# Calculated minimum direct gap and effective electron mass of single layers

The table lists the minimum direct gap and effective electron mass of 17 single layers, calculated with GLLB-SC in GPAW. Before these calculations, the structures were relaxed with rev-vdW-DF2.

```json
[
  {"crystal": "BiIO", "minimum direct gap (eV)": 3.47, "electron mass (mₑ)": 0.225},
  {"crystal": "Si3H", "minimum direct gap (eV)": 2.14, "electron mass (mₑ)": 0.222},
  {"crystal": "BAs", "minimum direct gap (eV)": 1.39, "electron mass (mₑ)": 0.191},
  {"crystal": "PdSeO3", "minimum direct gap (eV)": 2.39, "electron mass (mₑ)": 3.059},
  {"crystal": "GeSiO3", "minimum direct gap (eV)": 7.53, "electron mass (mₑ)": 1.293},
  {"crystal": "In2BrCl", "minimum direct gap (eV)": 4.08, "electron mass (mₑ)": 0.355},
  {"crystal": "MgSnO2", "minimum direct gap (eV)": 3.78, "electron mass (mₑ)": 0.688},
  {"crystal": "MoO3", "minimum direct gap (eV)": 4.05, "electron mass (mₑ)": 0.667},
  {"crystal": "MoS2", "minimum direct gap (eV)": 2.37, "electron mass (mₑ)": 0.450},
  {"crystal": "Mo2SeS3", "minimum direct gap (eV)": 2.29, "electron mass (mₑ)": 0.499},
  {"crystal": "GeSnBi4Te8", "minimum direct gap (eV)": 1.57, "electron mass (mₑ)": 0.121},
  {"crystal": "WS2", "minimum direct gap (eV)": 2.53, "electron mass (mₑ)": 0.311},
  {"crystal": "W2Te3Se", "minimum direct gap (eV)": 1.68, "electron mass (mₑ)": 0.367},
  {"crystal": "Sn2BiSb3Te8", "minimum direct gap (eV)": 1.30, "electron mass (mₑ)": 0.119},
  {"crystal": "MoSe2", "minimum direct gap (eV)": 2.08, "electron mass (mₑ)": 0.538},
  {"crystal": "ZnSnS2", "minimum direct gap (eV)": 3.29, "electron mass (mₑ)": 0.613},
  {"crystal": "Sn2SeS", "minimum direct gap (eV)": 1.87, "electron mass (mₑ)": 0.216}
]
```

The largest minimum direct gap belongs to GeSiO3 (7.53 eV), the smallest minimum direct gap to Sn2BiSb3Te8 (1.30 eV). Crystals with a larger effective electron mass mostly have a larger minimum direct gap as well. Compare PdSeO3 with In2BrCl: the effective electron mass is 3.059 mₑ and 0.355 mₑ, so PdSeO3 has the larger effective electron mass. The minimum direct gap of PdSeO3 (2.39 eV) is nevertheless smaller than that of In2BrCl (4.08 eV). The 5 crystals that contain oxygen have a mean minimum direct gap of 4.24 eV. The others have a mean of 2.22 eV.